The table lists the Grüneisen parameter, minimum optical phonon frequency and elastic constant C13 of 14 crystals of space group P4/nmm, calculated with PET-OMAD-S in UPET.

| crystal | Grüneisen parameter at 300 K | min. optical phonon at Γ (cm⁻¹) | C13 (GPa) |
|---|---|---|---|
| TaSiBi | 1.615 | 80 | 89 |
| RbLiS | 1.370 | 75 | 17 |
| BaHI | 1.651 | 63 | 18 |
| HfSiSe | 1.506 | 91 | 78 |
| HfAg | 1.763 | 118 | 95 |
| HfGeTe | 1.643 | 79 | 71 |
| RbLiSe | 1.304 | 68 | 15 |
| YAgSb2 | 1.988 | 56 | 54 |
| HfCd | 2.103 | 74 | 57 |
| KZnSb | 1.503 | 41 | 16 |
| HfSnSe | 1.839 | 76 | 54 |
| HfSiS | 1.395 | 98 | 79 |
| NaFeAs | 1.004 | 132 | 31 |
| KNaTe | 1.323 | 57 | 13 |

The minimum optical phonon frequency ranges from 41 cm⁻¹ for KZnSb to 132 cm⁻¹ for NaFeAs. Crystals with a higher minimum optical phonon frequency generally have a higher elastic constant C13 as well, though not without exception. NaFeAs does not follow this pattern: its minimum optical phonon frequency is higher than that of TaSiBi (132 cm⁻¹ against 80 cm⁻¹), yet its elastic constant C13 is lower (31 GPa against 89 GPa).